Computed mean nearest-neighbour distance and surface energy for films that contain iridium

For 12 films that contain iridium, we calculated the mean nearest-neighbour distance and surface energy. The calculations used r2SCAN and were carried out in the unnamed code.

| crystal | crystal structure | film | mean nearest-neighbour distance (Å) | surface energy (J/m²) |
|---|---|---|---|---|
| LaIrP(110) | I4_1md | 4.4 Å | 2.4552 | 1.1 |
| IrSnSe(010) | P2_1/c | 9.5 Å | 2.4767 | 1.2 |
| CoIrSi4(101) | P4/mmm | 6.4 Å | 2.2860 | 1.3 |
| Lu4Zn2CuIr(10-10) | R-3m | 4.1 Å | 2.7259 | 1.4 |
| IrRuSiGe(110) | P4mm | 4.1 Å | 2.5188 | 1.5 |
| Sc2PtIr(110) | P4/mmm | 9.1 Å | 2.7266 | 1.6 |
| Au2PtIr(11-20) | P-6m2 | 4.1 Å | 2.6065 | 1.6 |
| NiPd2IrGe2(010) | P2_1/m | 7.5 Å | 2.4081 | 1.6 |
| IrO2(110) | I4_1/amd | 6.8 Å | 1.9170 | 1.8 |
| YIr2Si2(100) | I4/mmm | 8.0 Å | 2.4907 | 2.3 |
| VIr3(311) | Cu3Au type | 4.6 Å | 2.5136 | 3.2 |
| Ir3W(10-11) | P6_3/mmc | 16.1 Å | 2.6583 | 3.5 |

In this table, the mean nearest-neighbour distance and the surface energy show no clear relation.